The table below lists the formation energy and lattice parameter a of 6 crystals of space group P4/mbm that contain silicon, all calculated with PET-MAD-S 1.6 in UPET.

```
crystal	formation energy (eV/atom)	a (Å)
Rb3SiH7	-0.2191	7.6982
Na3SiH7	-0.1363	6.8326
K3SiH7	-0.2250	7.4344
Ti3Si2	-0.8236	6.6469
TiTa2Si2	-0.7183	6.6032
TiNb2Si2	-0.8039	6.6522
```

Look down the table and a trend appears: crystals whose formation energy is higher usually have a lattice parameter a that is larger. Not every crystal fits. Na3SiH7 has a formation energy of -0.1363 eV/atom and Rb3SiH7 one of -0.2191 eV/atom, so the formation energy of Na3SiH7 is higher. Yet the lattice parameter a of Na3SiH7 is smaller: 6.8326 Å against 7.6982 Å. In Na3SiH7 6.8326 Å, K3SiH7 7.4344 Å, Rb3SiH7 7.6982 Å, one element moves down its group while the rest stay the same, and each step raises the lattice parameter a. Rb3SiH7 has the largest lattice parameter a in the table, at 7.6982 Å, and TiTa2Si2 the smallest, at 6.6032 Å.